# Lattice parameter b, band gap and lattice parameter a of crystals of space group P1 that contain carbon

For 6 crystals of space group P1 that contain carbon we calculated the lattice parameter b, band gap and lattice parameter a with PBEsol in Quantum ESPRESSO, and the results are gathered in the table below.

```
crystal     b (Å)  band gap (eV)  a (Å)
SiP2C       6.438           0.00   5.47
SiGe2CN4O2  5.122           3.61   4.73
GeCO4       6.152           4.13   4.46
HfSiCO6     5.034           4.74   4.32
SiGeC2O8    6.146           4.75   4.45
SiCO4       6.116           6.38   4.42
```

Looking at the lattice parameter a, the values span from 4.32 Å for HfSiCO6 to 5.47 Å for SiP2C. There is a general tendency for the lattice parameter a to be smaller in crystals whose band gap is larger, with some exceptions. The tendency does not hold for SiGeC2O8 and HfSiCO6. Although the band gap of SiGeC2O8 is larger (4.75 eV against 4.74 eV), its lattice parameter a is larger than that of HfSiCO6 (4.45 Å against 4.32 Å).